Given below: distance to the site's neighbours and change in volume per atom of 13 point defects in crystals that contain magnesium. All values were calculated with PBE, using VASP 6.6.1.

| crystal | crystal structure | defect | mean distance to neighbours (Å) | change in volume (%) |
|---|---|---|---|---|
| MgSnP2 | P3m1 | C-doped, cell of 36 atoms | 2.2697 | -2.728 |
| MgZn2Cd3S6 | P3m1 | Li-doped, cell of 36 atoms | 2.4118 | -1.565 |
| SrCa2MgPb2 | Pmn2_1 | 12.5% Ga | 3.1038 | -1.421 |
| Mg5Ge | R32 | Zn-doped, cell of 24 atoms | 3.0818 | -1.282 |
| MgCdTe2 | R3m | V-doped, cell of 28 atoms | 2.7398 | -1.044 |
| MgZnO2 | Cm | 25% Li, −2% biaxial strain in the (10-10) plane | 1.9928 | -0.956 |
| Mg2Cd | Cmcm | Zn-doped, cell of 36 atoms | 3.1031 | -0.722 |
| Mg2ZnCdO4 | P4/mmm | Na-doped, cell of 32 atoms | 2.3829 | 0.146 |
| Mg4TeSe3 | R3m | As-doped, −3% biaxial strain in the (0001) plane, cell of 32 atoms | 2.5558 | 0.694 |
| MgZn2 | cubic Laves | Ga-doped, cell of 24 atoms | 2.6475 | 0.747 |
| MgAl2C2 | P-3m1 | Ag-doped, cell of 45 atoms | 2.7021 | 1.000 |
| Mg2SnO4 | Imma | Ga-doped, cell of 28 atoms | 1.9522 | 1.043 |
| MgTe | zinc blende | 6.25% Sb | 3.0857 | 1.917 |

Range of the change in volume per atom: from -2.728 % for C-doped MgSnP2 to 1.917 % for MgTe with 6.25% Sb. The distance to the site's neighbours does not follow the change in volume per atom in any clear way.